The table below lists the change in volume per atom and density of states near the Fermi level of 8 point defects in crystals that contain tungsten, calculated with rVV10 in the unnamed plane-wave code.

```
crystal     crystal structure                      defect  change in volume (%)  DOS within 0.4 eV of the Fermi level (states/eV per atom)
ZrWTe2S2                P-6m2  Se-doped, cell of 24 atoms                −1.141                                                      0.517
NbWTeSe3                 P3m1                    11.1% Bi                −0.232                                                      0.398
W2Mo2Te7Se                 Pm  Bi-doped, cell of 24 atoms                −0.632                                                      0.381
WMoSn2S8                 Pmm2  Al-doped, cell of 24 atoms                −0.965                                                      0.379
TaWMo2S8                 Pmm2   I-doped, cell of 24 atoms                 1.921                                                      0.282
W2N3                 P6_3/mmc   B-doped, cell of 40 atoms                 0.274                                                      0.248
NbWS4                   P-6m2  Bi-doped, cell of 24 atoms                 4.294                                                      0.235
TaWO4                   P-6m2  Sb-doped, cell of 24 atoms                 2.868                                                      0.215
```

The change in volume per atom was largest for Bi-doped NbWS4 (4.294 %) and smallest for Se-doped ZrWTe2S2 (−1.141 %). The density of states near the Fermi level and the change in volume per atom mostly moved in opposite directions: where the density of states near the Fermi level was higher, the change in volume per atom was usually smaller.

Comparing NbWTeSe3 with 11.1% Bi with Al-doped WMoSn2S8 gave an exception. NbWTeSe3 with 11.1% Bi had a higher density of states near the Fermi level, 0.398 states/eV per atom against 0.379 states/eV per atom, and still a change in volume per atom that was larger, −0.232 % against −0.965 %. The mean change in volume per atom was −0.668 % among the 3 crystals that contain tellurium and 1.678 % among the rest.